**Results for point defects in crystals that contain titanium, change in volume per atom and distance to the site's neighbours**

For 11 point defects in crystals that contain titanium, change in volume per atom and distance to the site's neighbours were computed with PET-OMat-S, using UPET 0.3.1, and are collected below.

| crystal | crystal structure | defect | change in volume (%) | mean distance to neighbours (Å) |
|---|---|---|---|---|
| Ti2MnNiO6 | R3 | Au-doped, cell of 40 atoms | 1.84 | 2.52 |
| Ti2O | CdI2 type | Mn-doped, cell of 27 atoms | 0.29 | 2.28 |
| TiSi3O8 | P2/m | Er-doped, cell of 48 atoms | 2.75 | 2.14 |
| LaTiNO2 | I2_12_12_1 | 12.5% Cl | 7.51 | 2.38 |
| TiFeO3 | R3c | Ge-doped, cell of 40 atoms | 0.97 | 2.24 |
| Zr3Ti4N7 | Immm | 25% Sn | 6.49 | 2.34 |
| ZrTiPb2O6 | Amm2 | 16.7% N | 1.99 | 2.17 |
| TiSn3S8 | R-3m | Bi-doped, cell of 24 atoms | 2.67 | 2.76 |
| Ti4Si3Ge | Pmmm | 25% Nb | 2.46 | 2.83 |
| Hf2TiCN2 | P3m1 | Se-doped, cell of 24 atoms | 5.24 | 2.48 |
| TiCo | CsCl type | Fe-doped, cell of 32 atoms | -0.27 | 2.57 |

Of all entries, Ti4Si3Ge with 25% Nb comes out with the largest distance to the site's neighbours (2.83 Å) and Er-doped TiSi3O8 with the smallest distance to the site's neighbours (2.14 Å). Plotted against each other, distance to the site's neighbours and change in volume per atom scatter without a clear trend in this set. The 6 crystals that contain oxygen have a mean distance to the site's neighbours of 2.29 Å, against 2.60 Å for the rest.